Point defects in crystals that contain gallium: maximum gap near the Fermi level and maximum atomic spin moment

Each row of the table belongs to one of 9 point defects in crystals that contain gallium and gives maximum gap near the Fermi level and maximum atomic spin moment, calculated with PBEsol in Quantum ESPRESSO.

| crystal | crystal structure | defect | max. gap near the Fermi level (eV) | max. spin moment of an atom (μB) |
|---|---|---|---|---|
| Al3Ga3In2N8 | Pm | Mn-doped, cell of 32 atoms | 0.30 | 3.0 |
| AlGaO3 | R-3 | 16.7% N | 2.59 | 0.6 |
| AlGa2N3 | P3m1 | Ga vacancy (site 2 of 4), cell of 47 atoms | 0.95 | 0.5 |
| MgAlGaO4 | Imma | Ga vacancy, cell of 27 atoms | 3.55 | 0.4 |
| Sc2AlGaN4 | P3m1 | N interstitial, cell of 33 atoms | 1.20 | 0.2 |
| Li3Al2GaO6 | C2/m | Pb-doped, cell of 36 atoms | 2.22 | 0.1 |
| Sc2AlGaO6 | R3 | Ca-doped, cell of 40 atoms | 4.61 | 0.1 |
| ScAlGaInO6 | R3 | Mg-doped, cell of 40 atoms | 3.37 | 0.1 |
| Cs2LiGaF6 | P-3m1 | Cs vacancy, cell of 29 atoms | 6.54 | 0.1 |

- For the 3 crystals that contain nitrogen, the mean maximum atomic spin moment comes to 1.2 μB. The other crystals give a mean of 0.2 μB.
- A tendency is clear: where the maximum atomic spin moment is larger, the maximum gap near the Fermi level is mostly smaller.
- Against the trend, the maximum gap near the Fermi level of the Ga vacancy in MgAlGaO4 (3.55 eV) is larger than that of Pb-doped Li3Al2GaO6 (2.22 eV), even though the maximum atomic spin moment of the Ga vacancy in MgAlGaO4 is larger, 0.4 μB against 0.1 μB.